Table: band gap, density, volume per atom and formation energy of crystals that contain gallium

The table below lists 10 crystals that contain gallium with their band gap, density, volume per atom and formation energy. All values were calculated with PBE+D3(BJ) in GPAW 26.7.0.

```
crystal,band gap (eV),density (g/cm³),volume per atom (Å³),formation energy (eV/atom)
GaAuF4 (Cmmm),0.25,6.1,15.4,-1.71
TaGaCl8 (P2),2.71,3.2,27.6,-1.35
GaIn2S4 (P3m1),0.00,4.2,23.9,-0.60
Ga4In4Se5S3 (Pm),0.64,4.9,25.8,-0.56
Li4Ga4Se7S (P3m1),0.00,4.7,19.8,-0.55
Ga4Te2SeS (Cm),0.55,5.1,26.5,-0.46
AlGaIn2Te2Se2 (Pm),0.26,5.2,29.5,-0.38
Ga4Te3Se2S (Cm),0.00,5.9,23.9,-0.29
GaInAs2 (P3m1),0.00,5.4,25.7,-0.21
GaAsSe2S2 (Pm),0.00,4.9,20.7,-0.19
```

On the whole, a larger volume per atom tends to come with a larger band gap. An exception: GaIn2S4 has a volume per atom of 23.9 Å³ and GaAuF4 one of 15.4 Å³, so the volume per atom of GaIn2S4 is larger. Even so, the band gap of GaIn2S4 (0.00 eV) is smaller than that of GaAuF4 (0.25 eV). AlGaIn2Te2Se2 and Ga4In4Se5S3 form a further exception: AlGaIn2Te2Se2 has the larger volume per atom of the two (29.5 Å³ against 25.8 Å³), but its band gap is smaller than that of Ga4In4Se5S3 (0.26 eV against 0.64 eV). Measured band gaps are usually larger than those calculated with PBE+D3(BJ).